Calculated volume per atom, minimum optical phonon frequency, formation energy and maximum zone-centre phonon frequency without LO shift for crystals that contain lead

This brief covers 13 crystals that contain lead. The volume per atom, minimum optical phonon frequency, formation energy and maximum zone-centre phonon frequency without LO shift in the table come from my MACE-MPA-0 calculations in MACE.

```json
[
  {"crystal": "CaHf2PbO6", "structure": "P4mm", "volume per atom (Å³)": 14.32, "min. optical phonon at Γ (cm⁻¹)": -48.57, "formation energy (eV/atom)": -3.09, "max. phonon at Γ, no LO shift (cm⁻¹)": 767.0},
  {"crystal": "SrHfTiPbO6", "structure": "Pmmm", "volume per atom (Å³)": 13.34, "min. optical phonon at Γ (cm⁻¹)": -240.92, "formation energy (eV/atom)": -2.98, "max. phonon at Γ, no LO shift (cm⁻¹)": 772.2},
  {"crystal": "BaNb2PbO6", "structure": "P4mm", "volume per atom (Å³)": 14.18, "min. optical phonon at Γ (cm⁻¹)": 34.69, "formation energy (eV/atom)": -2.48, "max. phonon at Γ, no LO shift (cm⁻¹)": 517.2},
  {"crystal": "SrTiSnPbO6", "structure": "Pmmm", "volume per atom (Å³)": 13.12, "min. optical phonon at Γ (cm⁻¹)": -227.13, "formation energy (eV/atom)": -2.39, "max. phonon at Γ, no LO shift (cm⁻¹)": 737.5},
  {"crystal": "Nb2SnPb3O9", "structure": "P4/mmm", "volume per atom (Å³)": 14.01, "min. optical phonon at Γ (cm⁻¹)": -66.13, "formation energy (eV/atom)": -1.89, "max. phonon at Γ, no LO shift (cm⁻¹)": 601.1},
  {"crystal": "ScPb2AsO6", "structure": "P4/mmm", "volume per atom (Å³)": 13.08, "min. optical phonon at Γ (cm⁻¹)": -238.07, "formation energy (eV/atom)": -1.80, "max. phonon at Γ, no LO shift (cm⁻¹)": 678.0},
  {"crystal": "Sc2SnPbO6", "structure": "P4/mmm", "volume per atom (Å³)": 14.80, "min. optical phonon at Γ (cm⁻¹)": -286.00, "formation energy (eV/atom)": -1.42, "max. phonon at Γ, no LO shift (cm⁻¹)": 660.0},
  {"crystal": "TiCu2PbO4", "structure": "I-4m2", "volume per atom (Å³)": 13.22, "min. optical phonon at Γ (cm⁻¹)": -168.26, "formation energy (eV/atom)": -1.38, "max. phonon at Γ, no LO shift (cm⁻¹)": 484.9},
  {"crystal": "ZnPb4Te5", "structure": "C2/m", "volume per atom (Å³)": 33.12, "min. optical phonon at Γ (cm⁻¹)": -63.14, "formation energy (eV/atom)": -0.36, "max. phonon at Γ, no LO shift (cm⁻¹)": 126.0},
  {"crystal": "Ge2PbS3", "structure": "Immm", "volume per atom (Å³)": 22.59, "min. optical phonon at Γ (cm⁻¹)": -111.15, "formation energy (eV/atom)": -0.28, "max. phonon at Γ, no LO shift (cm⁻¹)": 209.1},
  {"crystal": "LiPb", "structure": "Fd-3m", "volume per atom (Å³)": 25.77, "min. optical phonon at Γ (cm⁻¹)": 74.51, "formation energy (eV/atom)": -0.16, "max. phonon at Γ, no LO shift (cm⁻¹)": 203.1},
  {"crystal": "AuPb4", "structure": "Ccce", "volume per atom (Å³)": 30.19, "min. optical phonon at Γ (cm⁻¹)": 17.23, "formation energy (eV/atom)": -0.03, "max. phonon at Γ, no LO shift (cm⁻¹)": 95.4},
  {"crystal": "GePb2C", "structure": "Pmn2_1", "volume per atom (Å³)": 24.45, "min. optical phonon at Γ (cm⁻¹)": 32.37, "formation energy (eV/atom)": 0.89, "max. phonon at Γ, no LO shift (cm⁻¹)": 398.3}
]
```

Of all entries, SrHfTiPbO6 shows the highest maximum zone-centre phonon frequency without LO shift, 772.2 cm⁻¹. At the other end is AuPb4, with 95.4 cm⁻¹. Crystals with a higher maximum zone-centre phonon frequency without LO shift mostly have a lower formation energy, though not in every case. Compare ScPb2AsO6 with BaNb2PbO6: ScPb2AsO6 has the higher maximum zone-centre phonon frequency without LO shift (678.0 cm⁻¹ versus 517.2 cm⁻¹), but a formation energy (-1.80 eV/atom) that is higher than that of BaNb2PbO6 (-2.48 eV/atom). The crystals that contain oxygen, 8 in number, average 652.2 cm⁻¹ in maximum zone-centre phonon frequency without LO shift, while the rest average 206.4 cm⁻¹. Negative entries in this table are imaginary frequencies. They show that the structure is not stable in this form.